The ionisation energy and mean nearest-neighbour distance given here for 13 films with (11-20) faces came from AM05 calculations run in SIESTA.

```
crystal            crystal structure                    film  ionisation energy (eV)  mean nearest-neighbour distance (Å)
CsClO3(11-20)                    R3m                  12.7 Å                   6.180                               1.8599
HgCdTe2(11-20)                  P3m1                   9.2 Å                   5.146                               2.7849
CdSiP2(11-20)                      –   8 Å, P at the surface                   5.034                               2.2854
AlN(11-20)                  wurtzite                   7.8 Å                   5.726                               1.8489
MgZnSe2(11-20)                  P3m1                   6.1 Å                   5.979                               2.4705
ZnTe(11-20)                 wurtzite                   6.4 Å                   5.360                               2.6115
SrMgTeSe(11-20)                  R3m                   6.5 Å                   4.046                               2.7582
LaLuO3(11-20)                   P3m1                   3.7 Å                   4.255                               2.1411
Cd2SeS(11-20)                    R3m                   8.4 Å                   5.894                               2.5309
Hg2TeS(11-20)                    R3m                   4.4 Å                   5.201                               2.5617
RbLaO2(11-20)                   R-3m                   3.8 Å                   3.017                               2.3153
SbAs(11-20)                      R3m                  10.1 Å                   4.581                               2.6538
Cd2Si2AsP3(11-20)                  –  8 Å, As at the surface                   4.915                               2.3112
```

Across these crystals, the ionisation energy and the mean nearest-neighbour distance varied without any clear relation to each other. CsClO3(11-20) came out with the highest ionisation energy (6.180 eV), while RbLaO2(11-20) had the lowest (3.017 eV).